Crystals of three elements and their calculated density, mean nearest-neighbour distance, bulk modulus and formation energy

For 8 crystals of three elements, the density, mean nearest-neighbour distance, bulk modulus and formation energy given below were obtained from PET-OMat-S calculations performed in UPET.

| crystal | density (g/cm³) | mean nearest-neighbour distance (Å) | bulk modulus (GPa) | formation energy (eV/atom) |
|---|---|---|---|---|
| Ni5AuSn2 (Amm2) | 10.838 | 2.5983 | 155 | -0.111 |
| TaPt2Mo5 (P-4m2) | 13.652 | 2.5827 | 240 | -0.187 |
| Na7Ag2P3 (C2/m) | 1.742 | 2.5964 | 17 | -0.229 |
| ZrHfSi4 (F222) | 6.402 | 2.6513 | 123 | -0.510 |
| GaAlP2 (P3m1) | 3.152 | 2.3825 | 79 | -0.520 |
| ScAlAs2 (R3m) | 3.523 | 2.5265 | 57 | -0.620 |
| MgZnSe2 (Pca2_1) | 4.068 | 2.5135 | 49 | -0.975 |
| YSc6N7 (R-3m) | 4.524 | 2.2805 | 187 | -1.919 |

The lowest bulk modulus in the table is that of Na7Ag2P3 (17 GPa), and the highest bulk modulus is that of TaPt2Mo5 (240 GPa). Crystals with a higher bulk modulus tend to have a higher density. GaAlP2 and MgZnSe2 run counter to this trend. The bulk modulus is 79 GPa for GaAlP2 and 49 GPa for MgZnSe2, whereas the density is 3.152 g/cm³ and 4.068 g/cm³, so that the density of GaAlP2 is lower despite its higher bulk modulus.